# A table of mean nearest-neighbour distance, minimum direct gap and formation energy for crystals of space group I4/m

For this table we took 8 crystals of space group I4/m and ran r2SCAN calculations in the unnamed plane-wave code to get their mean nearest-neighbour distance, minimum direct gap and formation energy. The mean atomic mass was simply worked out from each formula and was not part of the calculated results.

```
crystal    mean nearest-neighbour distance (Å)  minimum direct gap (eV)  formation energy (eV/atom)  mean atomic mass (u)
Ba4SrO5                                   2.66                      2.5                       −2.79                    72
Ba4CaO5                                   2.57                      2.6                       −2.79                    67
Ba4MgO5                                   2.42                      2.7                       −2.61                    65
ZrTiPb2O6                                 2.12                      2.6                       −2.61                    65
Sr2TaGaO6                                 2.11                      4.6                       −3.05                    52
Sr2ZrSnO6                                 2.17                      4.8                       −3.05                    48
Zr4HfO10                                  2.20                      4.2                       −3.70                    47
Mg4CdO5                                   2.07                      4.0                       −2.56                    29
```

As a tendency rather than a strict rule, the crystals with the larger mean nearest-neighbour distances also had the higher mean atomic masses. Take Zr4HfO10 and ZrTiPb2O6. Zr4HfO10 had a larger mean nearest-neighbour distance (2.20 Å vs. 2.12 Å) but a lower mean atomic mass (47 u vs. 65 u), which went against the trend. Swapping one element for the next one down its group, as in Ba4MgO5 2.42 Å, Ba4CaO5 2.57 Å, Ba4SrO5 2.66 Å, raised the mean nearest-neighbour distance at each step.